**Band gaps for a set of crystals that contain potassium**

Calculations with G0W0@PBE in ABINIT have given us the band gaps of 11 crystals that contain potassium, which are set out in the table below. We took the crystal structures as relaxed earlier with PBE. We list the mean atomic mass only for reference, since it follows from the chemical formula and not from the calculations.

```
crystal           structure  band gap (eV)  mean atomic mass (u)
KI                CsCl type            5.1                 83.00
K2Te           antifluorite            3.7                 68.60
K2Ca2SbAs              P4mm            1.9                 59.17
KTaO3      cubic perovskite            3.3                 53.61
K2Ca2AsP               P4mm            2.1                 44.04
KLiHI                  P4mm            5.7                 43.49
KCdF3      cubic perovskite            6.1                 41.70
KCl               CsCl type            7.6                 37.27
KCl                P6_3/mmc            7.8                 37.27
RbKH2                P4/mmm            5.3                 31.65
KClO3                   R3m            8.5                 24.51
```

- Of all the entries, KClO3 shows the largest band gap, namely 8.5 eV, and K2Ca2SbAs the smallest, namely 1.9 eV.
- There is a general tendency for the mean atomic mass to be lower where the band gap is larger, even if not every crystal follows it.
- This tendency does not hold everywhere. KI has a larger band gap than K2Ca2AsP (5.1 eV against 2.1 eV), yet its mean atomic mass of 83.00 u is higher than the 44.04 u of K2Ca2AsP.
- The mean band gap of the 3 crystals that contain chlorine is 8.0 eV. The crystals that remain have a mean band gap of 4.2 eV.